## Computed values for crystals that contain mercury: density, band gap and volume per atom

The following table gives calculated values for 9 crystals that contain mercury: the density, band gap and volume per atom, obtained with PBE+D3(BJ) in the unnamed code.

| crystal | density (g/cm³) | band gap (eV) | volume per atom (Å³) |
|---|---|---|---|
| Hg3Se2S (P2) | 9.693 | 0.00 | 22.6 |
| HgTe (P4/nmm) | 9.488 | 0.00 | 28.7 |
| HgS (rock salt) | 9.354 | 0.00 | 20.6 |
| HgTe (P3_221) | 9.017 | 0.43 | 30.2 |
| HgF2 (CdI2 type) | 8.306 | 1.04 | 15.9 |
| HgSe (zinc blende) | 7.895 | 0.00 | 29.4 |
| HgC2S2N2 (C2/m) | 3.782 | 2.18 | 19.9 |
| HgC4F6 (P-1) | 3.547 | 3.58 | 15.4 |
| HgH4C4N2Cl2 (C2/m) | 3.362 | 2.33 | 13.4 |

There is a general trend in the table. When the density is higher, the band gap is in most cases smaller. An exception can be seen in HgTe (P3_221) and HgSe. With a density of 9.017 g/cm³ against 7.895 g/cm³, HgTe (P3_221) has the higher density, and still its band gap is larger: 0.43 eV against 0.00 eV for HgSe. Averaged over the 3 crystals that contain carbon, the band gap comes to 2.70 eV, compared with 0.24 eV for the rest. With PBE+D3(BJ), calculated band gaps tend to come out smaller than measured values.